# Poisson's ratio and elastic constant C12 of crystals that contain gallium, calculated values

This brief covers 14 crystals that contain gallium. Their Poisson's ratio and elastic constant C12, as listed in the table, were calculated with PET-MAD-S 1.6 in UPET 0.3.1.

```
crystal,Poisson's ratio,C12 (GPa)
ScGaN2 (P3m1),0.3240,111.56
GaRu (CsCl type),0.3191,141.29
Ga2In2BiSbP2 (P3m1),0.3091,32.12
GaInBi2 (P3m1),0.2936,27.63
Ga2In2SbAsP2 (P3m1),0.2845,39.81
AlGaIn4P6 (P3m1),0.2834,50.86
Ga2In2SbP3 (R3m),0.2824,38.56
GaInP2 (P3m1),0.2720,49.86
Al5GaSb6 (P31m),0.2705,36.19
GaInAs2 (P3m1),0.2695,40.69
Al3Ga3Sb5As (P3m1),0.2580,36.46
Ga4Sb2AsP (P3m1),0.2460,37.13
LaGaRu (P4/nmm),0.2448,60.13
Ga5SbAsP3 (R3m),0.2425,39.67
```

Within this set, the elastic constant C12 shows no consistent dependence on the Poisson's ratio.